Calculations with PBE+U, run in SIESTA 5.4.2, supply the maximum atomic spin moments of the 8 crystals that contain cobalt in the table. All calculations start from structures that PBEsol had already relaxed. We derive the mean atomic mass from the formula rather than from the calculations.

| crystal | max. spin moment of an atom (μB) | mean atomic mass (u) |
|---|---|---|
| La2FeCoO6 (P-1) | 4.08 | 49 |
| Cr2CoO4 (spinel) | 2.96 | 32 |
| CoF2 (rutile) | 2.76 | 32 |
| Mg3CoF8 (Cmmm) | 2.75 | 24 |
| Na2CoGeO4 (Pmn2_1) | 2.67 | 30 |
| MgCoO2 (Pmn2_1) | 2.66 | 29 |
| CoNi3O4 (P2/m) | 2.62 | 37 |
| CoO (R3m) | 2.56 | 37 |

The maximum atomic spin moment varies from crystal to crystal without any evident link to the mean atomic mass.